The volume per atom and Young's modulus below were calculated for 7 crystals that contain thorium with r2SCAN, using VASP 6.6.1.

```
crystal,structure,volume per atom (Å³),Young's modulus (GPa)
ThY,P4/mmm,32.49,74.3
Th3Y,Cu3Au type,32.40,84.3
ThSc,P4/mmm,28.62,76.1
Th2AsPTe2,P-4m2,27.15,97.7
ThSn3,Cu3Au type,26.70,79.3
ThS,rock salt,23.42,108.8
ThNCl,P4/nmm,19.52,115.1
```

The largest volume per atom belongs to ThY at 32.49 Å³, the smallest volume per atom to ThNCl at 19.52 Å³. Crystals with a larger volume per atom mostly have a lower Young's modulus. Th3Y goes against this: its volume per atom is larger than that of ThSc (32.40 Å³ against 28.62 Å³), yet its Young's modulus is higher (84.3 GPa against 76.1 GPa).